Calculations with r2SCAN in the unnamed plane-wave code provided the maximum gap near the Fermi level and outward shift of the neighbours of the 16 point defects in crystals that contain cadmium listed here.

| crystal | crystal structure | defect | max. gap near the Fermi level (eV) | mean outward shift of neighbours (Å) |
|---|---|---|---|---|
| Zn2Cd3Se2S3 | R3m | S vacancy (next to 4 Cd), cell of 29 atoms | 1.33 | -0.415 |
| Mg2Cd3Se4S | Imm2 | Se vacancy (next to 3 Cd and 1 Mg), cell of 29 atoms | 2.07 | -0.325 |
| Mg3Cd3Te2S4 | Pm | Te vacancy (site 1 of 2), cell of 47 atoms | 1.63 | -0.276 |
| MgCdS2 | P3m1 | S vacancy (next to 1 Cd and 3 Mg), cell of 35 atoms | 2.30 | -0.207 |
| ScInCdO4 | R3m | Sc-on-Cd antisite, cell of 49 atoms | 2.00 | -0.169 |
| Zn3CdHg3Te7 | R3m | Zn-on-Hg antisite (site 2 of 3), cell of 42 atoms | 0.44 | -0.154 |
| Zn3CdO4 | P3m1 | O vacancy (site 3 of 4), cell of 31 atoms | 1.23 | -0.143 |
| Zn2CdO3 | Cmc2_1 | O vacancy (site 2 of 3), cell of 23 atoms | 1.22 | -0.135 |
| MgZnCdTe3 | P3m1 | Zn-on-Mg antisite (site 2 of 2), cell of 48 atoms | 1.51 | -0.102 |
| Zn3CdSeS3 | Cm | S vacancy (site 3 of 3), +1.6% biaxial strain in the (001) plane, cell of 31 atoms | 1.73 | -0.100 |
| ZnCdSn2O6 | R3 | O vacancy (4-fold site), cell of 39 atoms | 1.61 | -0.057 |
| CaCdSi2O6 | C2/c | Cd-on-Ca antisite, cell of 40 atoms | 3.85 | -0.031 |
| CdHgSeS | P3m1 | Se-on-Hg antisite, cell of 36 atoms | 0.41 | 0.086 |
| Zn2CdSe3 | P3m1 | Cd-on-Zn antisite (site 4 of 4), cell of 48 atoms | 1.34 | 0.138 |
| CdAg2GeTe4 | I-4 | Cd-on-Ge antisite, cell of 32 atoms | 0.57 | 0.172 |
| Na3Li3CdBr8 | C2/m | Li vacancy (site 2 of 2), cell of 29 atoms | 3.92 | 0.172 |

The maximum gap near the Fermi level does not follow the outward shift of the neighbours in any clear way here. Of the crystals listed, the Li vacancy in Na3Li3CdBr8 has the largest maximum gap near the Fermi level (3.92 eV) and the Se-on-Hg antisite in CdHgSeS the smallest (0.41 eV).